**Crystals that contain molybdenum: maximum atomic spin moments**

For 7 crystals that contain molybdenum, I ran LDA (VWN) calculations in FLEUR MaX-R8.1 and collected the maximum atomic spin moments in the table below. All geometries come from an earlier relaxation with PBE. The mean atomic mass column needs no calculation, since it is fixed by the formula.

\begin{tabular}{lrrr}
\hline
crystal & structure & mean atomic mass (u) & max. spin moment of an atom (μB) \\
\hline
Ti3Mo & Fm-3m & 59.9 & 0.00 \\
Ag3Mo & Fm-3m & 104.9 & 0.36 \\
Co2Mo & cubic Laves & 71.3 & 0.57 \\
AlFe2Mo & I4/mmm & 58.7 & 0.99 \\
TiAlCoMo & F-43m & 57.4 & 1.14 \\
Zr2HfMoO8 & P-4m2 & 48.7 & 1.39 \\
CrMoN2 & P4/mmm & 44.0 & 2.17 \\
\hline
\end{tabular}

- There is a tendency for the mean atomic mass to be lower where the maximum atomic spin moment is larger.
- Ag3Mo has a larger maximum atomic spin moment than Ti3Mo (0.36 μB vs. 0.00 μB), yet the mean atomic mass of Ag3Mo is higher: 104.9 u vs. 59.9 u.
- The extremes of the maximum atomic spin moment are CrMoN2 at 2.17 μB and Ti3Mo at 0.00 μB.